**Gap between filled and empty levels and maximum atomic spin moment of point defects in crystals that contain selenium**

For 6 point defects in crystals that contain selenium, the gap between filled and empty levels and maximum atomic spin moment were calculated with PBEsol+D3(BJ) using SIESTA 5.4.2, and the results are collected in the table below. The geometries used here are not relaxed with the same method as the properties. They come from an earlier relaxation with r2SCAN.

```
crystal	crystal structure	defect	gap between filled and empty levels (eV)	max. spin moment of an atom (μB)
Cd5Se2S3	R3m	Cd-on-Se antisite (site 1 of 2), cell of 30 atoms	0.00	0.00
Hg6Te3Se2S	P3m1	Se vacancy (site 2 of 2), cell of 35 atoms	0.00	0.00
MgZnSe2	P3m1	Zn vacancy (site 3 of 3), cell of 35 atoms	0.00	0.45
Mg2SeS	R3m	Sb-doped, cell of 28 atoms	0.36	0.52
Na2H6SeSO10	P1	Hg-doped, cell of 40 atoms	0.13	0.52
Mg2Cd3Se4S	Imm2	As-doped, cell of 30 atoms	0.04	0.55
```

Taken as a whole, the table suggests that a larger maximum atomic spin moment usually accompanies a larger gap between filled and empty levels. Sb-doped Mg2SeS and As-doped Mg2Cd3Se4S illustrate an exception: the gap between filled and empty levels of Sb-doped Mg2SeS (0.36 eV) is larger than that of As-doped Mg2Cd3Se4S (0.04 eV), but the maximum atomic spin moment of Sb-doped Mg2SeS (0.52 μB) is smaller than that of As-doped Mg2Cd3Se4S (0.55 μB).